## The maximum gap near the Fermi level and maximum atomic spin moment of hydrogen interstitials in crystals that contain oxygen

Calculations with r2SCAN, run in VASP 6.6.1, supply the maximum gap near the Fermi level and maximum atomic spin moment of the 9 hydrogen interstitials in crystals that contain oxygen in the table. All calculations start from structures that PBEsol had already relaxed.

| crystal | crystal structure | defect | max. gap near the Fermi level (eV) | max. spin moment of an atom (μB) |
|---|---|---|---|---|
| Y2O3 | P-3m1 | H interstitial, cell of 31 atoms | 4.190 | 0.201 |
| SiO2 | Pna2_1 | H interstitial, cell of 25 atoms | 4.154 | 0.380 |
| YAlO3 | R32 | H interstitial, cell of 41 atoms | 3.900 | 0.287 |
| MgH4C4O4 | C2 | H interstitial, cell of 27 atoms | 3.556 | 0.386 |
| Hf3TiO8 | I-42m | H interstitial, cell of 25 atoms | 3.536 | 0.597 |
| KReO4 | I4_1/a | H interstitial, cell of 25 atoms | 2.789 | 0.661 |
| TiSi3O8 | C2/m | H interstitial, cell of 37 atoms | 2.363 | 0.370 |
| BaTiO3 | P4mm | H interstitial, cell of 41 atoms | 1.298 | 0.345 |
| ScIn2Cu3O6 | C2/m | H interstitial, cell of 37 atoms | 0.606 | 0.221 |

The H interstitial in Y2O3 has the largest maximum gap near the Fermi level in the table, 4.190 eV, and the H interstitial in ScIn2Cu3O6 the smallest, 0.606 eV. Across the table, the maximum gap near the Fermi level and the maximum atomic spin moment appear unrelated. The H interstitial in MgH4C4O4 and the H interstitial in Hf3TiO8 have nearly the same maximum gap near the Fermi level, 3.556 eV and 3.536 eV, but their maximum atomic spin moment differs clearly: 0.386 μB against 0.597 μB.